Poisson's ratio and bulk modulus of crystals of space group P4/mmm

The values of Poisson's ratio and bulk modulus in this table are calculated, not measured. They come from CHGNet 0.3.0 runs in the chgnet package for 12 crystals of space group P4/mmm.

\begin{tabular}{lrr}
\hline
crystal & Poisson's ratio & bulk modulus (GPa) \\
\hline
TiAg2MoO6 & 0.33 & 165 \\
Sr2TiMnO6 & 0.27 & 135 \\
Ba2TaFeO6 & 0.28 & 126 \\
NiSi & 0.39 & 173 \\
Ba2NbFeO6 & 0.29 & 130 \\
La2ScFeO6 & 0.32 & 168 \\
Hf2CN & 0.38 & 287 \\
LiTiO2 & 0.34 & 150 \\
Ba2VFeO6 & 0.29 & 128 \\
La2ScAlO6 & 0.32 & 183 \\
SrFeCO2 & 0.26 & 89 \\
MgCdO2 & 0.35 & 146 \\
\hline
\end{tabular}

- In this table, the Poisson's ratio tends to be higher where the bulk modulus is higher.
- La2ScAlO6 and MgCdO2 do not fit the tendency. The bulk modulus is 183 GPa for La2ScAlO6 and 146 GPa for MgCdO2. The Poisson's ratio is 0.32 for La2ScAlO6 and 0.35 for MgCdO2, so the Poisson's ratio of La2ScAlO6 is lower.
- Sr2TiMnO6 and Ba2VFeO6 form a further exception. Sr2TiMnO6 has the higher bulk modulus, 135 GPa against 128 GPa, yet its Poisson's ratio is lower, 0.27 against 0.29.